# Computed maximum zone-centre phonon frequency without LO shift, minimum optical phonon frequency, density and shear modulus of crystals of space group Pmm2 that contain platinum

Using UPET and PET-OMat-S, the maximum zone-centre phonon frequency without LO shift, minimum optical phonon frequency, density and shear modulus were calculated for 8 crystals of space group Pmm2 that contain platinum. The results are tabulated below.

| crystal | max. phonon at Γ, no LO shift (cm⁻¹) | min. optical phonon at Γ (cm⁻¹) | density (g/cm³) | shear modulus (GPa) |
|---|---|---|---|---|
| Ta5NbPtIr | 280.86 | 82.35 | 16.547 | 98.64 |
| Fe2Ni3Pt3 | 241.38 | 81.23 | 13.834 | 85.12 |
| MnFeNi4Pt2 | 260.35 | 97.98 | 12.181 | 91.32 |
| MnCo2Pt | 236.24 | 111.46 | 11.957 | 65.64 |
| CoCu5AgPt | 233.99 | 87.93 | 10.855 | 46.47 |
| MnCo2Ni4Pt | 267.18 | 117.24 | 10.700 | 84.93 |
| CoPtSiGe | 369.96 | 119.43 | 10.597 | 55.35 |
| Al4NiCu2Pt | 328.34 | 63.73 | 7.587 | 43.22 |

Among the crystals listed, Ta5NbPtIr has the highest density, at 16.547 g/cm³, while Al4NiCu2Pt has the lowest, at 7.587 g/cm³. There is a general tendency for the density to increase along with the shear modulus, with some departures from it. A case that does not fit is the comparison of MnFeNi4Pt2 (shear modulus 91.32 GPa, density 12.181 g/cm³) with Fe2Ni3Pt3 (shear modulus 85.12 GPa, density 13.834 g/cm³), where the higher shear modulus is accompanied by a lower density.